## Computed lattice parameter a and band gap for a set of crystals of space group C222_1 that contain antimony

This table gives lattice parameter a and band gap for 8 crystals of space group C222_1 that contain antimony. The values are not measured. They were calculated with r2SCAN, using VASP 6.6.1. The mean atomic mass follows from the chemical formula alone, so it is not a calculated result.

| crystal | mean atomic mass (u) | a (Å) | band gap (eV) |
|---|---|---|---|
| AlIn2Sb3 | 103.7 | 6.4314 | 0.657 |
| AlGa2In2Sb5 | 100.5 | 6.3084 | 0.382 |
| AlIn2B2Sb5 | 88.7 | 5.9607 | 0.000 |
| AlGa2Sb3 | 88.6 | 6.1511 | 0.850 |
| AlGaInSb2P | 81.0 | 6.0678 | 0.540 |
| K4ZnSb2 | 66.5 | 6.1893 | 1.436 |
| Al3SbAs2 | 58.8 | 5.8505 | 1.619 |
| Al3SbAsP | 51.4 | 5.7747 | 1.374 |

The lattice parameter a and the mean atomic mass tend to rise together: a larger lattice parameter a usually goes with a higher mean atomic mass. The tendency does not hold for K4ZnSb2 and AlIn2B2Sb5. For K4ZnSb2, the lattice parameter a is 6.1893 Å and the mean atomic mass is 66.5 u. For AlIn2B2Sb5, they are 5.9607 Å and 88.7 u. So K4ZnSb2 has the larger lattice parameter a but the lower mean atomic mass.